Computed maximum atomic spin moment, mean nearest-neighbour distance, density and formation energy for crystals that contain cadmium

The table lists the maximum atomic spin moment, mean nearest-neighbour distance, density and formation energy of 6 crystals that contain cadmium. All values come from calculations with PBE in VASP. Volumes from PBE tend to come out slightly larger than measured ones, which makes the densities slightly too low. Whether all of these crystals can be made does not follow from such calculations. Some exist only on paper.

| crystal | structure | max. spin moment of an atom (μB) | mean nearest-neighbour distance (Å) | density (g/cm³) | formation energy (eV/atom) |
|---|---|---|---|---|---|
| Zn2CdCuO4 | P3m1 | 0.331 | 2.0234 | 5.8 | −1.017 |
| Ce2CdPt2Pb | Cm | 0.651 | 2.8423 | 11.1 | −0.698 |
| V2CdP4O14 | P-1 | 1.878 | 1.6107 | 3.6 | −2.150 |
| MgCdCo2O4 | Pm | 2.536 | 2.0044 | 5.0 | −1.206 |
| MnCdPb2O4 | P4/mmm | 2.620 | 2.1982 | 8.1 | −1.072 |
| CrCdTe2 | R3m | 3.682 | 2.7507 | 5.2 | −0.125 |

The table places Ce2CdPt2Pb at the top in mean nearest-neighbour distance with 2.8423 Å and V2CdP4O14 at the bottom with 1.6107 Å. As a rule, the formation energy is higher where the mean nearest-neighbour distance is larger, with some exceptions. Ce2CdPt2Pb runs against this trend. Its mean nearest-neighbour distance is larger than that of CrCdTe2 (2.8423 Å against 2.7507 Å), yet its formation energy is lower (−0.698 eV/atom against −0.125 eV/atom).